**Table of calculated shear modulus and elastic constant C11: crystals of space group P4/mmm**

For 18 crystals of space group P4/mmm, the shear modulus and elastic constant C11 were calculated with SevenNet-0 using SevenNet 0.13.0, and the results are given in the table.

| crystal | shear modulus (GPa) | C11 (GPa) |
|---|---|---|
| Rb2IBr | 5 | 27 |
| Cs2BaV4O12 | 13 | 65 |
| Hg2TeSe | 10 | 70 |
| LiErAg2 | 18 | 79 |
| MgZnSe2 | 32 | 112 |
| TaNbCo2 | 19 | 200 |
| MgZnCd2O4 | 49 | 204 |
| ZrHfCd2O6 | 49 | 212 |
| BaSrGe2O6 | 99 | 247 |
| Al2PdRu | 49 | 255 |
| ZrHfPb2O6 | 74 | 256 |
| MnAl2Ir | 64 | 278 |
| Cd2Co6CN | 67 | 300 |
| Sr3Hf2NbO9 | 79 | 313 |
| NiPt2Ru | 75 | 314 |
| Sr2HfTaO6 | 71 | 314 |
| ZrHfN2 | 99 | 395 |
| WMoO6 | 110 | 560 |

A broad positive relation between elastic constant C11 and shear modulus is seen: the crystals with a higher elastic constant C11 mostly show a higher shear modulus. The tendency does not hold for Sr2HfTaO6 and BaSrGe2O6. With an elastic constant C11 of 314 GPa, Sr2HfTaO6 exceeds BaSrGe2O6 (247 GPa), but its shear modulus, 71 GPa, is lower than that of BaSrGe2O6, 99 GPa. The highest elastic constant C11 in the table is found for WMoO6 (560 GPa), and the lowest elastic constant C11 for Rb2IBr (27 GPa).